### Calculated distance to the site's neighbours and change in volume per atom of point defects in crystals that contain boron

UPET calculations at the PET-OMat-S level were carried out for 10 point defects in crystals that contain boron, and the resulting distance to the site's neighbours and change in volume per atom are tabulated below.

```
crystal   crystal structure                      defect  mean distance to neighbours (Å)  change in volume (%)
B3PN2                  P3m1  Ge-doped, cell of 24 atoms                             2.00                  0.53
AlGaB2N4               P3m1  Hg-doped, cell of 32 atoms                             2.11                  2.83
CoB                    Pnma  Mn-doped, cell of 32 atoms                             2.12                  0.39
B6PN5                  P31m                       25% C                             1.62                 −2.75
LaB3O6                 C2/c   Y-doped, cell of 40 atoms                             2.57                 −1.99
CrWB8                  C2/m                     12.5% C                             1.76                 −1.93
AlBAs2                P-4m2                    12.5% Si                             2.44                  2.62
BaGeB2O6                R-3  Al-doped, cell of 70 atoms                             1.93                 −0.22
BPO4                    I-4  Si-doped, cell of 30 atoms                             1.63                  5.59
LuRuB4                 Pbam                     3.12% C                             1.74                 −0.36
```

No clear relation between the distance to the site's neighbours and the change in volume per atom is apparent in this table. The change in volume per atom ranges from −2.75 % for B6PN5 with 25% C to 5.59 % for Si-doped BPO4. The change in volume per atom is −2.75 % for B6PN5 with 25% C and 5.59 % for Si-doped BPO4, a clear difference, even though the distance to the site's neighbours is almost the same (1.62 Å and 1.63 Å).